Calculated values of maximum atomic spin moment and gap between filled and empty levels for point defects in crystals that contain oxygen

The table below lists the maximum atomic spin moment and gap between filled and empty levels of 13 point defects in crystals that contain oxygen. I calculated all values with PBEsol in Quantum ESPRESSO.

| crystal | crystal structure | defect | max. spin moment of an atom (μB) | gap between filled and empty levels (eV) |
|---|---|---|---|---|
| ZrTiSi2O8 | Pm | 6.25% N | 0.5 | 0.696 |
| ZrSiO4 | Imm2 | 12.5% Sb, −1.5% biaxial strain in the (110) plane | 0.2 | 0.580 |
| ZrTiO4 | I-4m2 | Zr vacancy, −1% biaxial strain in the (001) plane, cell of 29 atoms | 0.9 | 0.000 |
| ZnCoO3 | R-3 | Ni-doped, cell of 40 atoms | 0.7 | 0.000 |
| Zr2TiGeO8 | Cm | 6.25% N | 0.5 | 0.433 |
| Li4GeO4 | Cmcm | Ge vacancy, cell of 35 atoms | 0.8 | 0.000 |
| Al2O3 | C2/m | Pb-doped, cell of 40 atoms | 0.2 | 0.030 |
| SrWO4 | I4_1/a | Nb-doped, cell of 24 atoms | 0.2 | 0.000 |
| GeO2 | I4_1/amd | P-doped, cell of 30 atoms | 0.4 | 0.813 |
| Bi2SO2 | I4/mmm | N-doped, cell of 25 atoms | 0.2 | 0.000 |
| LaYO3 | P-3m1 | 16.7% Ba | 0.1 | 0.000 |
| HfWO5 | Pmc2_1 | 10% P | 0.4 | 0.668 |
| K2HgO2 | I4/mmm | Sb-doped, cell of 25 atoms | 0.1 | 0.469 |

As far as this table goes, the maximum atomic spin moment does not follow the gap between filled and empty levels in any recognisable way.